We report calculated mean nearest-neighbour distance and work function for 9 films that contain iridium. Calculations used PBEsol in VASP 6.6.1.

| crystal | crystal structure | film | mean nearest-neighbour distance (Å) | work function (eV) |
|---|---|---|---|---|
| Al3Ir(111) | Cu3Au type | 6.7 Å | 2.66 | 4.522 |
| Cs2IrCl6(111) | Fm-3m | 17.5 Å | 2.60 | 5.599 |
| PtIr3(010) | Pmmn | 3.8 Å | 2.59 | 5.869 |
| V2AlIr(110) | – | 8 Å, Al at the surface | 2.57 | 4.467 |
| Cu6IrSn(0001) | – | 8 Å, Ir at the surface | 2.56 | 5.020 |
| Al3CoPtIr(110) | P4mm | 6.1 Å | 2.51 | 4.954 |
| Co3IrRu2(100) | – | 9 Å, Ir at the surface | 2.46 | 5.186 |
| BaIr2P2(101) | I4/mmm | 3.8 Å | 2.44 | 4.562 |
| Mn3Ir(0001) | – | 8 Å, Mn at the surface | 2.35 | 5.110 |

The data give no consistent trend linking mean nearest-neighbour distance to work function. The mean nearest-neighbour distance ranges from 2.35 Å for Mn3Ir(0001) to 2.66 Å for Al3Ir(111).